Table of band gap and net spin moment per atom: films that contain oxygen

Calculated values of band gap and net spin moment per atom follow for 7 films that contain oxygen. Method: PBE+U. Program: GPAW. The structures had been relaxed beforehand with PBEsol.

| crystal | crystal structure | film | band gap (eV) | net moment per atom (μB) |
|---|---|---|---|---|
| MnWO4(001) | P2/c | 7.5 Å | 1.747 | 0.833 |
| NbVO4(110) | I4_1md | 4.7 Å | 1.649 | 0.333 |
| VO2(001) | rutile | 5.6 Å | 1.153 | 0.333 |
| CoO(001) | rock salt | 12.5 Å | 0.000 | 1.500 |
| Fe2O3(0001) | R-3c | 8.8 Å | 0.000 | 1.798 |
| MnO(001) | rock salt | 10.8 Å | 0.000 | 2.500 |
| FeCoSnO3(001) | – | 13 Å, Sn at the surface | 0.000 | 1.167 |

A larger band gap tends to go with a smaller net spin moment per atom, though not in every case. One exception: MnWO4(001) has a larger band gap than VO2(001), 1.747 eV against 1.153 eV, but a larger net spin moment per atom, 0.833 μB against 0.333 μB.